# Results for crystals of space group Cmmm: density and volume per atom

Calculations with MACE-MPA-0 in MACE 0.3.16 gave the density and volume per atom of the 15 crystals of space group Cmmm shown below. The mean atomic mass follows directly from each formula and is not a calculated quantity.

```
crystal      density (g/cm³)  volume per atom (Å³)  mean atomic mass (u)
MnPt5                   18.6                  15.3                   172
Mg6Te5Se                 4.6                  25.9                    72
Ca4TiRuO8                4.0                  12.8                    31
Ba4TiRuO8                6.2                  15.9                    59
Ni3RuSi8                 5.0                  13.9                    42
Hf3TiN4                 11.8                  11.2                    80
Mg7ZnO8                  3.9                   9.7                    23
Ba3Cu                    3.7                  53.4                   119
HfNbCo4Si4               7.9                  13.0                    62
Mn3Co2NiGe6              7.5                  14.4                    65
Sc5InN6                  5.0                  11.7                    35
Ti3NbN4                  6.2                   9.9                    37
Si3GeO8                  4.6                   8.5                    24
ZrHfNi4Si4               7.5                  13.7                    62
NbV                      7.5                  15.9                    72
```

- Crystals with a higher mean atomic mass tend to have a larger volume per atom as well.
- An exception is Hf3TiN4. With a higher mean atomic mass than Ba4TiRuO8 (80 u and 59 u), it has the smaller volume per atom (11.2 Å³ and 15.9 Å³).
- MnPt5 and Mg6Te5Se form a further exception. Although MnPt5 has a higher mean atomic mass (172 u, compared with 72 u for Mg6Te5Se), its volume per atom is smaller: 15.3 Å³, compared with 25.9 Å³.
- The largest volume per atom in the table belongs to Ba3Cu (53.4 Å³), the smallest to Si3GeO8 (8.5 Å³).